Density and lattice parameter a across crystals with the cubic perovskite structure that contain oxygen

The table below lists the density and lattice parameter a of 9 crystals with the cubic perovskite structure that contain oxygen, calculated with LDA in VASP.

```
crystal  density (g/cm³)   a (Å)
ScAlO3              4.34  3.5800
AlBiO3              9.12  3.7256
SrTiO3              5.29  3.8616
BaVO3               6.79  3.8656
LiTaO3              6.55  3.9108
BaTiO3              6.33  3.9395
CaNbO3              4.75  3.9842
TaPbO3             11.23  4.0098
SrSnO3              6.42  4.0359
```

Of all the crystals in the table, TaPbO3 has the highest density (11.23 g/cm³) and ScAlO3 has the lowest density (4.34 g/cm³). Set against the lattice parameter a, the density of these crystals shows no evident trend.

LDA usually gives volumes slightly smaller than measured, and so densities slightly too high.